This entry records band gaps of 10 crystals that contain caesium. The values were calculated with HSE06@PBE, using GPAW. The crystal structures had been relaxed with LDA beforehand. The mean atomic mass was not calculated but followed from the formula.

| crystal | mean atomic mass (u) | band gap (eV) |
|---|---|---|
| CsHF2 (I4/mcm) | 43 | 8.834 |
| CsK3Cl4 (Im-3m) | 49 | 6.614 |
| Cs3KCl4 (Im-3m) | 72 | 6.313 |
| Cs2CdSe2O6 (R-3m) | 57 | 5.559 |
| Cs2InTlF6 (Fm-3m) | 70 | 4.903 |
| CsPb2Cl5 (I4/mcm) | 91 | 4.736 |
| CsPbI3 (Pnma) | 144 | 3.033 |
| Cs2Pb2Br3Cl3 (Cm) | 103 | 2.119 |
| Cs2Zn3TeN2 (P6/mmm) | 77 | 1.348 |
| CsPbI3 (cubic perovskite) | 144 | 1.323 |

At the top of the range in band gap stood CsHF2 with 8.834 eV, and at the bottom CsPbI3 (cubic perovskite) with 1.323 eV. On the whole, a larger band gap went with a lower mean atomic mass in this table. The comparison of CsPbI3 (Pnma) with Cs2Zn3TeN2 ran the other way. With 3.033 eV against 1.348 eV, CsPbI3 (Pnma) had the larger band gap, yet its mean atomic mass of 144 u was higher than the 77 u of Cs2Zn3TeN2. Crystals that contain lead, 4 in all, averaged 2.803 eV in band gap, against 5.595 eV for the remaining ones. A similar band gap (1.348 eV for Cs2Zn3TeN2, 1.323 eV for CsPbI3 (cubic perovskite)) did not mean a similar mean atomic mass, which came out as 77 u and 144 u.